### Crystals of space group P4_322 that contain oxygen: lattice parameter c, band gap on the k-point mesh and maximum atomic spin moment

We take 11 crystals of space group P4_322 that contain oxygen and compare their lattice parameter c, band gap on the k-point mesh and maximum atomic spin moment, calculated with PBE+U using VASP. A gap below 0.1 eV counts as zero. Calculations like these do not tell us whether all of these crystals can actually be made. Some of them exist only on paper.

| crystal | c (Å) | gap on the k-point mesh (eV) | max. spin moment of an atom (μB) |
|---|---|---|---|
| HfZnCoO4 | 8.69 | 2.5 | 2.7 |
| VAgBiO4 | 9.27 | 0.3 | 1.0 |
| LiCrSbO4 | 7.86 | 0.8 | 3.7 |
| LiNbVO4 | 8.73 | 1.8 | 2.6 |
| NaTaCoO4 | 8.60 | 3.0 | 2.7 |
| NaTaNiO4 | 8.81 | 4.1 | 1.8 |
| LiVSbO4 | 8.63 | 1.0 | 1.0 |
| NbNiAgO4 | 8.98 | 1.7 | 1.8 |
| VCuBiO4 | 9.66 | 0.0 | 1.0 |
| NaCrSbO4 | 8.12 | 0.8 | 3.7 |
| NbCoAgO4 | 8.71 | 1.8 | 2.7 |

On the whole, the crystals with a larger lattice parameter c are the ones with a smaller maximum atomic spin moment. The trend fails for LiNbVO4 and LiVSbO4. LiNbVO4 leads in lattice parameter c, 8.73 Å to 8.63 Å, and yet its maximum atomic spin moment of 2.6 μB is larger than the 1.0 μB of LiVSbO4. For the 3 crystals that contain antimony, the mean lattice parameter c comes to 8.20 Å. The others average 8.93 Å. VCuBiO4 has the largest lattice parameter c in the table, 9.66 Å, while LiCrSbO4 has the smallest, 7.86 Å. The lattice parameter c barely separates NaTaCoO4 (8.60 Å) from LiVSbO4 (8.63 Å). The maximum atomic spin moment does: 2.7 μB against 1.0 μB.